### Table of nitrogen interstitials in crystals that contain titanium with their density of states near the Fermi level and defect formation energy

Each row of the table belongs to one of 13 nitrogen interstitials in crystals that contain titanium and shows its density of states near the Fermi level and defect formation energy, as Quantum ESPRESSO 7.5 calculates them with PBEsol.

| crystal | crystal structure | defect | DOS within 0.4 eV of the Fermi level (states/eV per atom) | defect formation energy (eV) |
|---|---|---|---|---|
| TiN | I4/mmm | N interstitial, −1% biaxial strain in the (001) plane, cell of 33 atoms | 0.37 | 4.9 |
| ZrTi2N3 | P-3m1 | N interstitial, cell of 25 atoms | 0.35 | 4.2 |
| ZrTiN2 | R-3m | N interstitial, cell of 29 atoms | 0.35 | 3.6 |
| Hf2Ti2CN3 | R3m | N interstitial, cell of 33 atoms | 0.31 | 2.7 |
| Ti2N | P4_2/mnm | N interstitial, cell of 25 atoms | 0.46 | 2.7 |
| Ti2CO | R-3m | N interstitial, cell of 29 atoms | 0.34 | 1.5 |
| Ti6SeS5 | P-6m2 | N interstitial, cell of 37 atoms | 0.58 | 1.2 |
| TiH2 | fluorite | N interstitial, cell of 49 atoms | 0.44 | -0.1 |
| Ti2AlCu | P4/mmm | N interstitial, cell of 33 atoms | 0.89 | -2.6 |
| Hf3Ti3N4 | R32 | N interstitial, cell of 41 atoms | 0.40 | -3.1 |
| Ti5Te4 | I4/m | N interstitial, cell of 28 atoms | 0.72 | -3.5 |
| TiNbC | P3m1 | N interstitial, cell of 28 atoms | 0.61 | -4.0 |
| Ti | fcc | N interstitial, cell of 28 atoms | 1.48 | -4.3 |

The defect formation energy and the density of states near the Fermi level tend to move in opposite directions: a higher defect formation energy usually comes with a lower density of states near the Fermi level. The N interstitial in TiN runs against this tendency: its defect formation energy is higher than that of the N interstitial in Hf2Ti2CN3 (4.9 eV against 2.7 eV), yet its density of states near the Fermi level is higher (0.37 states/eV per atom against 0.31 states/eV per atom). The lowest defect formation energy belongs to the N interstitial in Ti (-4.3 eV), the highest defect formation energy to the N interstitial in TiN (4.9 eV). Neutral defects are considered throughout, and the energies use the pure elements as the reservoir for exchanged atoms.